Here are 13 point defects in crystals that contain antimony. For each one the table gives the maximum gap near the Fermi level and maximum shift of a host atom. These are calculated values, from r2SCAN runs in VASP.

| crystal | crystal structure | defect | max. gap near the Fermi level (eV) | max. shift of a host atom (Å) |
|---|---|---|---|---|
| Al2InSbAs2 | Imm2 | H interstitial, cell of 31 atoms | 0.969 | 0.46 |
| AlGa4Sb5 | Imm2 | Al-on-Ga antisite (site 1 of 2), cell of 30 atoms | 0.746 | 0.01 |
| In4Sb3P | Pmm2 | Sb vacancy (site 2 of 2), cell of 31 atoms | 0.527 | 0.72 |
| AlGaIn4Sb6 | Pm | In vacancy (site 4 of 4), cell of 23 atoms | 0.343 | 0.34 |
| Al3SbP2 | Cc | P vacancy (site 2 of 2), cell of 35 atoms | 0.278 | 0.53 |
| Mg3Sb2 | P-3m1 | Li interstitial, cell of 46 atoms | 0.506 | 0.12 |
| Al6GaSb2As5 | R3m | As-on-Sb antisite (site 2 of 2), cell of 42 atoms | 0.598 | 0.15 |
| Al4SbAs3 | Pmm2 | As-on-Sb antisite, cell of 32 atoms | 1.334 | 0.15 |
| GaSb | wurtzite | Ga vacancy, cell of 35 atoms | 0.282 | 0.32 |
| Al2InSb3 | Imm2 | Al-on-In antisite, cell of 30 atoms | 1.320 | 0.12 |
| BiSbTe3 | – | Sb vacancy, sheet, cell of 19 atoms | 1.104 | 0.90 |
| Sc2Ni2BiSb | R3m | Sb-on-Sc antisite (10-fold site), cell of 24 atoms | 0.300 | 0.07 |
| Al2GaSb2As | Imm2 | Ga-on-Sb antisite, cell of 30 atoms | 0.467 | 0.24 |

The maximum shift of a host atom ranges from 0.01 Å for the Al-on-Ga antisite in AlGa4Sb5 to 0.90 Å for the Sb vacancy in BiSbTe3. The maximum gap near the Fermi level says little about the maximum shift of a host atom here. The two do not follow each other in any clear way.